Computed density and volume per atom for crystals of space group Cmmm that contain aluminium

Below are 8 crystals of space group Cmmm that contain aluminium with their density and volume per atom, calculated with PBE using SIESTA.

```
crystal      density (g/cm³)  volume per atom (Å³)
TaAl2                  8.024                16.204
Al2W                   8.550                15.396
TaAlCo                10.296                14.346
Al3Ni                  4.060                14.277
Al4Ni3Ag               6.136                13.256
Al8Ni5Cu2Rh            6.103                12.573
Al8CoNi5Cu2            5.872                12.290
NbAlO4                 4.791                10.622
```

Ordering the crystals by rising density puts them roughly in order of rising volume per atom too. TaAlCo and TaAl2 go against this. TaAlCo has the higher density (10.296 g/cm³ against 8.024 g/cm³), yet its volume per atom is smaller (14.346 Å³ against 16.204 Å³). To get the density, divide the mean atomic mass by the volume per atom. In u and Å³, the factor 1.6605 converts the result to g/cm³. The highest density belongs to TaAlCo (10.296 g/cm³), the lowest density to Al3Ni (4.060 g/cm³).